Computed density, bulk modulus and Young's modulus for crystals of four elements

The table collects the calculated density, bulk modulus and Young's modulus of 6 crystals of four elements, obtained with PBEsol as implemented in GPAW.

| crystal | structure | density (g/cm³) | bulk modulus (GPa) | Young's modulus (GPa) |
|---|---|---|---|---|
| BaNa2IN | P4/mmm | 4.2 | 32.1 | 54.38 |
| Li4Mg4Bi3As | P-43m | 4.8 | 37.3 | 62.38 |
| CsLuC2O6 | C2/c | 4.7 | 37.8 | 58.38 |
| ZrTi3Ni4Sn4 | P-43m | 7.6 | 138.4 | 192.74 |
| WMoSiGe3 | Amm2 | 10.0 | 197.0 | 377.41 |
| YAl2InN4 | P2/m | 6.0 | 206.3 | 313.82 |

The highest density in the table is found for WMoSiGe3 (10.0 g/cm³), and the lowest density for BaNa2IN (4.2 g/cm³). Crystals with a higher density tend to have a higher Young's modulus as well. An exception to this tendency is provided by ZrTi3Ni4Sn4 and YAl2InN4: ZrTi3Ni4Sn4 has the higher density of the two (7.6 g/cm³ against 6.0 g/cm³), yet its Young's modulus (192.74 GPa) is lower than that of YAl2InN4 (313.82 GPa). Whether all of these crystals can be made is not shown by calculations of this kind, and several exist only on paper.